## Point defects in crystals that contain zinc and their maximum gap near the Fermi level, change in volume per atom and distance to the site's neighbours

We consider here 9 point defects in crystals that contain zinc, whose maximum gap near the Fermi level, change in volume per atom and distance to the site's neighbours were computed with PBE in GPAW and are listed in the table that follows.

\begin{tabular}{lrrrrr}
\hline
crystal & crystal structure & defect & max. gap near the Fermi level (eV) & change in volume (\%) & mean distance to neighbours (Å) \\
\hline
ZnGeO3 & R-3 & Al-doped, cell of 40 atoms & 2.235 & -0.63 & 1.939 \\
MgZn2HgSe4 & Pmm2 & S-doped, cell of 32 atoms & 0.772 & -0.89 & 2.497 \\
ZnCdTe2 & P3m1 & 25\% Mn, +2\% biaxial strain in the (0001) plane & 0.618 & 0.11 & 2.772 \\
Zn2CdSe3 & P3m1 & 12.5\% Al & 0.575 & 1.96 & 2.489 \\
Mg3ZnO4 & C2/m & 12.5\% N & 2.270 & 1.28 & 2.146 \\
ZnS & zinc blende & 25\% N & 1.576 & -12.21 & 1.978 \\
Zn3HgS4 & P3m1 & 6.25\% Br, +0.75\% biaxial strain in the (0001) plane & 0.594 & 2.54 & 2.850 \\
ZnTe & I-4m2 & 12.5\% Cl, +1.2\% biaxial strain in the (001) plane & 0.495 & -0.18 & 2.682 \\
CdZnS2 & P3m1 & Mg-doped, cell of 36 atoms & 1.403 & 0.73 & 2.488 \\
\hline
\end{tabular}

A larger maximum gap near the Fermi level tends to go with a smaller distance to the site's neighbours in this table. Compare ZnCdTe2 with 25% Mn with Zn2CdSe3 with 12.5% Al. With 0.618 eV against 0.575 eV, ZnCdTe2 with 25% Mn has a larger maximum gap near the Fermi level, yet its distance to the site's neighbours of 2.772 Å is larger than the 2.489 Å of Zn2CdSe3 with 12.5% Al. Another case of this kind concerns Zn3HgS4 with 6.25% Br and ZnTe with 12.5% Cl. Although the maximum gap near the Fermi level of Zn3HgS4 with 6.25% Br is larger (0.594 eV, as opposed to 0.495 eV for ZnTe with 12.5% Cl), its distance to the site's neighbours is larger, namely 2.850 Å against 2.682 Å. At 2.270 eV, the maximum gap near the Fermi level of Mg3ZnO4 with 12.5% N is the largest in the table, whereas that of ZnTe with 12.5% Cl, at 0.495 eV, is the smallest.